# Mean nearest-neighbour distance and formation energy of crystals that contain aluminium

We worked through 9 crystals that contain aluminium in UPET 0.3.1, computing the mean nearest-neighbour distance and formation energy of each with PET-OMat-S, and the results went into the table below.

| crystal | mean nearest-neighbour distance (Å) | formation energy (eV/atom) |
|---|---|---|
| Al2InBN4 (P3m1) | 1.798 | −0.6530 |
| Al2Ga2AsN3 (Fmm2) | 2.008 | −0.5859 |
| Al3GaAsP3 (Amm2) | 2.397 | −0.5407 |
| AlCo (P2/m) | 2.454 | −0.4301 |
| GaAlAs2 (Cm) | 2.482 | −0.4014 |
| MnAlNi6 (P4/mmm) | 2.506 | −0.2790 |
| MnAl (CsCl type) | 2.543 | −0.2671 |
| Al6AuSn (P4/nmm) | 2.876 | 0.0141 |
| Al4GaIn3 (Pm) | 2.886 | 0.1236 |

The highest formation energy in the table belonged to Al4GaIn3 (0.1236 eV/atom), and the lowest formation energy belonged to Al2InBN4 (−0.6530 eV/atom). Sorted by formation energy, the crystals came out in exactly the same order as when sorted by mean nearest-neighbour distance, with no exceptions. When we split the table, the 3 crystals that contain arsenic averaged a formation energy of −0.5093 eV/atom and the rest one of −0.2486 eV/atom.